The 13 films with (110) faces in the table below were treated with r2SCAN in the unnamed code, and their calculated mean nearest-neighbour distance, density of states near the Fermi level and surface energy are listed.

```
crystal,crystal structure,film,mean nearest-neighbour distance (Å),DOS within 0.2 eV of the Fermi level (states/eV per atom),surface energy (J/m²)
ZrC(110),rock salt,9.9 Å,2.226,0.24,3.4
Nb8In(110),I4/mmm,6.9 Å,2.787,1.38,2.6
Pt(110),fcc,4.2 Å,2.637,2.33,2.2
RuOsB4(110),Pmm2,12.2 Å,1.910,0.29,2.2
IrO2(110),I4_1/amd,4.1 Å,1.917,0.75,2.1
Ti(110),fcc,12.9 Å,2.815,1.39,2.0
TiAlCu2(110),Heusler,6.3 Å,2.559,0.79,2.0
TiSiGe(110),F222,8.4 Å,2.529,0.51,2.0
TiTaC2(110),P4/mmm,8.8 Å,2.127,0.24,1.6
ZrAg5(110),P4/mmm,6.2 Å,2.865,0.48,1.2
La2GaIn(110),P4/mmm,10.7 Å,3.277,0.83,0.9
PdAsSe(110),P2_13,8.6 Å,2.413,0.41,0.8
Ra(110),bcc,14.3 Å,4.509,1.06,0.3
```

- The largest mean nearest-neighbour distance in the table is that of Ra(110) (4.509 Å), and the smallest is that of RuOsB4(110) (1.910 Å).
- A higher density of states near the Fermi level is, on the whole, accompanied by a larger mean nearest-neighbour distance.
- Pt(110) and La2GaIn(110) depart from this pattern: with 2.33 states/eV per atom against 0.83 states/eV per atom, Pt(110) has the higher density of states near the Fermi level, yet its mean nearest-neighbour distance of 2.637 Å is smaller than the 3.277 Å found for La2GaIn(110).